### Formation energies across crystals that contain indium

For 14 crystals that contain indium, the formation energies were calculated with PBEsol, using VASP. The results are collected in the table that follows. The column for mean atomic mass stands apart from the others, since it is obtained from the formula alone.

| crystal | formation energy (eV/atom) | mean atomic mass (u) |
|---|---|---|
| Y2ScInN4 (I-4m2) | -1.374 | 49.20 |
| LuInTe2 (I4/mcm) | -0.668 | 136.25 |
| In2Se3 (R-3m) | -0.049 | 93.31 |
| InCuAg (Imma) | 0.035 | 95.41 |
| AlGa3InN5 (P2/m) | -0.302 | 42.10 |
| AlIn2SbN2 (Pm) | -0.126 | 67.73 |
| InCuAg (Cm) | 0.013 | 95.41 |
| GaIn5SbP5 (P3m1) | -0.150 | 76.70 |
| YScInN3 (Imm2) | -1.232 | 48.45 |
| KInSe2 (I4/mcm) | -0.884 | 77.97 |
| Sc3Ga2InN6 (P3m1) | -1.051 | 39.43 |
| Sc3InO6 (Cm) | -3.079 | 34.57 |
| Sc2Al5InO12 (R3) | -3.027 | 26.58 |
| KInSn (half-Heusler) | -0.076 | 90.88 |

As a rule, though not without exceptions, the mean atomic mass rises with the formation energy. The tendency does not hold everywhere. For KInSn, the formation energy is -0.076 eV/atom, above the -0.668 eV/atom of LuInTe2, but the mean atomic mass of KInSn, 90.88 u, is lower than that of LuInTe2, 136.25 u. Those 5 crystals that contain scandium average -1.953 eV/atom in formation energy, while the remaining ones average -0.245 eV/atom.

Not every crystal in this list is known to be obtainable, and calculations of this sort cannot decide the question. A few exist only on paper.